What follows are calculated effective electron mass and minimum direct gap for 6 crystals of space group C2. I did the calculations in GPAW 26.7.0 at the revPBE level. The structures themselves come from an earlier relaxation with PBEsol. Keep in mind that the mean atomic mass is not a computed result. It is fixed by the composition.

```
crystal	mean atomic mass (u)	electron mass (mₑ)	minimum direct gap (eV)
ZnHg2Te3	141.6	0.238	0.832
Hf3Si3N8	52.3	0.641	1.848
Zr3Si3N8	33.6	0.671	1.630
TaNbAl2S8	48.7	0.780	1.544
LiAsP3HO10	21.0	0.795	4.433
SiO2	20.0	1.617	6.566
```

There is a loose tendency for crystals with a larger minimum direct gap to have a lower mean atomic mass. One case that goes against this is Hf3Si3N8 and Zr3Si3N8: Hf3Si3N8 has the larger minimum direct gap of the two (1.848 eV against 1.630 eV), yet its mean atomic mass of 52.3 u is higher than the 33.6 u of Zr3Si3N8.